## Table of formation energy, elastic constant C44 and elastic constant C11 for crystals that contain phosphorus

The table lists the formation energy, elastic constant C44 and elastic constant C11 of 11 crystals that contain phosphorus, all calculated with LDA in CP2K.

| crystal | structure | formation energy (eV/atom) | C44 (GPa) | C11 (GPa) |
|---|---|---|---|---|
| B4P3N | P-43m | -0.423 | 221 | 413 |
| Zn2GaPN4 | I-4 | -0.781 | 152 | 303 |
| Al4PN3 | P-43m | -1.201 | 123 | 233 |
| Ga4P3N | P-43m | -0.366 | 77 | 163 |
| CdSnP2 | I-42d | -0.070 | 45 | 98 |
| AlGa2SbP2 | P3m1 | -0.320 | 38 | 134 |
| AlIn2AsP2 | P3m1 | -0.302 | 31 | 125 |
| In4Sb3P | P-4m2 | -0.108 | 31 | 88 |
| BiPTe2S | R3m | -0.076 | 26 | 100 |
| AsPTe2Se | R3m | -0.002 | 21 | 121 |
| PTeI | P3m1 | -0.167 | 14 | 88 |

AsPTe2Se has the highest formation energy in the table, -0.002 eV/atom, and Al4PN3 has the lowest, at -1.201 eV/atom. In general, the elastic constant C11 is lower where the formation energy is higher, though not in every case. AsPTe2Se and PTeI go against the tendency. With -0.002 eV/atom against -0.167 eV/atom, the formation energy of AsPTe2Se is higher, while its elastic constant C11, 121 GPa, is higher than that of PTeI, 88 GPa. The 4 crystals that contain nitrogen have a mean formation energy of -0.693 eV/atom, the others one of -0.149 eV/atom.